The table below lists minimum direct gaps for 7 crystals of space group R3m, calculated with r2SCAN+rVV10 in VASP 6.6.1. The structures used here come from earlier relaxations with PBE+D3(BJ). The mean atomic masses were worked out from the formulas alone.

```json
[
  {"crystal": "MoSeS", "minimum direct gap (eV)": 1.752, "mean atomic mass (u)": 69},
  {"crystal": "MoAsBr", "minimum direct gap (eV)": 0.973, "mean atomic mass (u)": 84},
  {"crystal": "SnPbSbP", "minimum direct gap (eV)": 0.947, "mean atomic mass (u)": 120},
  {"crystal": "SnPbAsP", "minimum direct gap (eV)": 0.880, "mean atomic mass (u)": 108},
  {"crystal": "ScSbTe2Se", "minimum direct gap (eV)": 0.782, "mean atomic mass (u)": 100},
  {"crystal": "BiSbTe3", "minimum direct gap (eV)": 0.234, "mean atomic mass (u)": 143},
  {"crystal": "SnPbBiP", "minimum direct gap (eV)": 0.203, "mean atomic mass (u)": 141}
]
```

The largest minimum direct gap in the table belongs to MoSeS (1.752 eV), the smallest to SnPbBiP (0.203 eV). In most pairs of crystals, the one with the higher mean atomic mass has the smaller minimum direct gap. SnPbSbP and ScSbTe2Se go against this tendency. SnPbSbP has the higher mean atomic mass (120 u against 100 u), yet its minimum direct gap is larger (0.947 eV against 0.782 eV). The series SnPbAsP 0.880 eV, SnPbSbP 0.947 eV, SnPbBiP 0.203 eV shows no steady trend in the minimum direct gap down the group.